### Films that contain hafnium compared by work function and density of states near the Fermi level

Below are 10 films that contain hafnium. The work function and density of states near the Fermi level shown for them are optB88-vdW results from SIESTA. The atoms were not relaxed in these runs. That step had been done before, with PBEsol.

```
crystal          crystal structure                    film  work function (eV)  DOS within 0.2 eV of the Fermi level (states/eV per atom)
HfNbN2(001)                   Pmmn                  10.5 Å                 3.2                                                      0.384
HfTiSi2Ge2(110)               F222                   4.3 Å                 4.1                                                      0.493
ScHfSi(11-20)             P6_3/mmc                   9.3 Å                 2.9                                                      1.155
Hf4CdAu(110)                     –  9 Å, Cd at the surface                 4.0                                                      1.291
HfTiSi4(110)                  F222                   6.3 Å                 3.9                                                      0.517
Hf2Au(110)                       –  9 Å, Au at the surface                 3.6                                                      1.337
Hf4CuAu(110)                     –  9 Å, Cu at the surface                 3.3                                                      1.249
Hf4ZnAu(110)                     –  9 Å, Zn at the surface                 3.6                                                      1.388
Zr2HfTiN2(010)                Amm2                   7.6 Å                 2.8                                                      0.897
Hf3BCN(001)                      –  14 Å, B at the surface                 4.6                                                      0.318
```

Put the density of states near the Fermi level next to the work function. No clear pattern shows up in this set. In the table, Hf3BCN(001) has the largest work function. That value is 4.6 eV. At the other end sits Zr2HfTiN2(010), with 2.8 eV.